Calculated values of density and band gap for crystals of space group P3m1 that contain phosphorus

For 13 crystals of space group P3m1 that contain phosphorus, the density and band gap were calculated with PBE, using the unnamed plane-wave code, and are given in the following table.

```
crystal   density (g/cm³)  band gap (eV)
Al5BP6              2.362           1.03
Al5GaP6             2.588           1.71
AlB2P3              2.690           0.23
AlB3P4              2.767           0.00
AlB5P6              2.836           0.00
Al4BSbP2            2.928           0.00
Al4B3P              2.930           0.00
BP2                 2.954           0.00
AlGa2P3             3.438           1.65
ScBSbP3             3.449           0.00
Ga2InP3             4.234           0.78
GaIn2P3             4.415           0.42
Ga3As2P             4.751           0.52
```

Within this table, the band gap and the density show no clear relation.

PBE usually gives volumes slightly larger than measured, and hence densities slightly too low.